**Table of films with (11-20) faces with ionisation energy, band gap and electron affinity**

This table holds ionisation energy, band gap and electron affinity of 11 films with (11-20) faces. None of it is measured. I calculated everything with HSE06 in VASP 6.6.1. Before computing the values, I relaxed the structures with PBEsol.

```
crystal,crystal structure,film,ionisation energy (eV),band gap (eV),electron affinity (eV)
Sc2O3(11-20),R3m,10.2 Å,6.165,4.9,1.300
ZnS(11-20),R3m,7.6 Å,6.878,3.9,2.960
CdHgTeS(11-20),P3m1,4.4 Å,6.086,2.7,3.414
LiNbO3(11-20),R3c,10.3 Å,8.002,4.5,3.511
AlAs(11-20),wurtzite,12.0 Å,5.863,2.2,3.628
ZnHgSeS(11-20),P3m1,6.0 Å,6.314,2.5,3.792
MgSnN2(11-20),R3m,3.4 Å,6.112,2.2,3.875
Al2SbP(11-20),R3m,8.2 Å,5.538,1.5,4.052
CdHgSeS(11-20),–,"8 Å, Se at the surface",6.315,2.2,4.090
GaAlAs2(11-20),R3m,10.1 Å,5.556,1.4,4.192
GdGaO3(11-20),–,"7 Å, Ga at the surface",7.484,3.1,4.335
```

Of all entries, Sc2O3(11-20) has the largest band gap (4.9 eV) and GaAlAs2(11-20) the smallest (1.4 eV). The band gap and the ionisation energy tend to rise together in this table. Compare Sc2O3(11-20) and GdGaO3(11-20). The band gap of Sc2O3(11-20) is larger (4.9 eV against 3.1 eV), but its ionisation energy, 6.165 eV, is lower than that of GdGaO3(11-20), 7.484 eV. The tendency fails likewise for CdHgTeS(11-20) and CdHgSeS(11-20). Of the two, CdHgTeS(11-20) has the larger band gap (2.7 eV versus 2.2 eV), but its ionisation energy is lower, at 6.086 eV versus 6.315 eV. The 3 crystals that contain oxygen have a mean band gap of 4.2 eV. The others average 2.3 eV.